The longitudinal speed of sound, Young's modulus and transverse speed of sound shown below were computed for 14 crystals that contain tungsten using MACE-MPA-0 in MACE.

| crystal | structure | longitudinal speed of sound (km/s) | Young's modulus (GPa) | transverse speed of sound (km/s) |
|---|---|---|---|---|
| Cr2WSi6 | C222 | 8.039 | 376.2 | 4.79 |
| TiNbW2C4 | Pmm2 | 7.104 | 370.8 | 3.59 |
| TaW7 | Cmmm | 5.344 | 362.7 | 2.70 |
| W3Mo4 | C2/m | 6.031 | 347.2 | 3.06 |
| Co4W4B2AsP | Pm | 6.007 | 328.0 | 3.04 |
| WSiGe | Fdd2 | 6.183 | 320.2 | 3.34 |
| CoW7 | Cmmm | 5.035 | 300.7 | 2.50 |
| NbWGe4 | C2/m | 5.549 | 263.6 | 3.31 |
| W6C5 | C2/m | 4.483 | 247.8 | 2.49 |
| NbAl10W | P312 | 7.120 | 200.8 | 4.02 |
| CaMg2WO6 | P2_1/c | 6.366 | 165.7 | 3.58 |
| VWO5 | Pmn2_1 | 6.088 | 143.2 | 3.13 |
| Ti3Ta2WSi2 | Pm | 4.737 | 131.3 | 2.22 |
| ZnCdW2O8 | P2 | 4.772 | 106.3 | 2.30 |

The highest transverse speed of sound in the table belongs to Cr2WSi6 (4.79 km/s), and the lowest to Ti3Ta2WSi2 (2.22 km/s). A higher transverse speed of sound generally goes along with a higher longitudinal speed of sound in this set. Among the departures from this tendency is NbWGe4. Its transverse speed of sound of 3.31 km/s exceeds the 3.06 km/s of W3Mo4, whereas its longitudinal speed of sound (5.549 km/s) is lower than the 6.031 km/s found for W3Mo4. If we separate the 3 crystals that contain niobium from the rest, their mean transverse speed of sound is 3.64 km/s, against 3.01 km/s for the others.